Below you'll find 9 crystals that contain vanadium with their net spin moment per atom, formation energy and mean nearest-neighbour distance. These are calculated values. The method was PBEsol, run in VASP.

| crystal | structure | net moment per atom (μB) | formation energy (eV/atom) | mean nearest-neighbour distance (Å) |
|---|---|---|---|---|
| ScZrVMn | Pmmm | 1.037 | 0.2002 | 2.774 |
| HfV3N4 | Cmmm | 0.092 | -1.3469 | 2.072 |
| VAuSeO | Pmm2 | 0.166 | -0.6759 | 2.139 |
| ZrHf2V2O10 | R3m | 0.133 | -2.9891 | 2.066 |
| NbV2RuO8 | Cmmm | 0.036 | -2.2537 | 1.912 |
| Hf2VN3 | I4/mmm | 0.145 | -1.6879 | 2.142 |
| TiNb2VSe8 | C2/m | 0.177 | -0.7565 | 2.506 |
| LaEuVPO8 | I-4m2 | 0.500 | -2.9620 | 1.760 |
| TiV3CoPd3Si4 | Pm | 0.099 | -0.6500 | 2.387 |

ScZrVMn comes out with the largest mean nearest-neighbour distance, 2.774 Å. At the other end is LaEuVPO8, with 1.760 Å. Crystals with a larger mean nearest-neighbour distance mostly have a higher formation energy as well. It is a tendency, not a strict rule. Against this, ZrHf2V2O10 has a larger mean nearest-neighbour distance than NbV2RuO8 (2.066 Å against 1.912 Å). Its formation energy, -2.9891 eV/atom, is lower than that of NbV2RuO8, -2.2537 eV/atom.